### Computed density and Poisson's ratio of crystals that contain zinc

Using UPET 0.3.1 with PET-OMat-S+D3(BJ), we calculated the density and Poisson's ratio of 9 crystals that contain zinc. Here are the numbers.

\begin{tabular}{lrr}
\hline
crystal & density (g/cm³) & Poisson's ratio \\
\hline
MgZn2Cd3Hg2Te8 (C2) & 6.1 & 0.3429 \\
Zn5Te3Se2 (I-4m2) & 5.6 & 0.3076 \\
LiZnAs (half-Heusler) & 4.9 & 0.1619 \\
ZnCd5SeS5 (Cm) & 4.9 & 0.3642 \\
Zn3CdSeS3 (R3m) & 4.7 & 0.3262 \\
Mg3ZnO4 (P4/mmm) & 4.4 & 0.2317 \\
Mg3Zn3TeSe5 (P31m) & 4.3 & 0.3433 \\
Mg5Zn3Te2Se6 (P1) & 4.1 & 0.3496 \\
ZnCdAs2S6 (C2) & 4.0 & 0.2648 \\
\hline
\end{tabular}

In this table there is no clear relation between the Poisson's ratio and the density. With Poisson's ratios of 0.3429 and 0.3433, MgZn2Cd3Hg2Te8 and Mg3Zn3TeSe5 are almost level, but the density separates them clearly: 6.1 g/cm³ against 4.3 g/cm³. The density is highest for MgZn2Cd3Hg2Te8 (6.1 g/cm³) and lowest for ZnCdAs2S6 (4.0 g/cm³).

Calculations of this kind do not show whether all of these crystals can be made, and some of them exist only on paper.